I calculated the outward shift of the neighbours and defect formation energy of 9 nitrogen vacancies with PET-OMat-S+D3(BJ), running UPET, and set out the values in the table below.

```
crystal     crystal structure                                                     defect  mean outward shift of neighbours (Å)  defect formation energy (eV)
Ge3Sn3N8                   Pm                  N vacancy (site 5 of 8), cell of 27 atoms                                 −0.05                           2.3
MgTiAlInN4               P3m1  N vacancy (next to 1 Al, 1 In and 3 Mg), cell of 31 atoms                                  0.02                           2.0
Al2GaInN4                  Pm                  N vacancy (site 3 of 4), cell of 31 atoms                                  0.00                           3.2
GaInN2                     Cm                  N vacancy (site 6 of 6), cell of 35 atoms                                 −0.02                           1.7
Si3Ge3N8                   R3        N vacancy (next to 1 Ge and 2 Si), cell of 27 atoms                                 −0.03                           3.9
Si3N4                  P6_3/m                  N vacancy (site 1 of 2), cell of 27 atoms                                 −0.04                           5.2
SiGe5N8                   I-4                 N vacancy (next to 3 Ge), cell of 27 atoms                                 −0.10                           2.4
AlGa5N6                    Cm                  N vacancy (site 6 of 6), cell of 23 atoms                                 −0.06                           3.1
Al5GaN6                  P3m1                  N vacancy (site 6 of 6), cell of 47 atoms                                 −0.01                           4.8
```

The defect formation energy gives little indication of the outward shift of the neighbours here. The two do not appear to be related in any clear way. The highest defect formation energy in the table belongs to the N vacancy in Si3N4 and the lowest to the N vacancy in GaInN2.

Each defect is taken as neutral, and atoms are exchanged with the pure elements when computing its energy.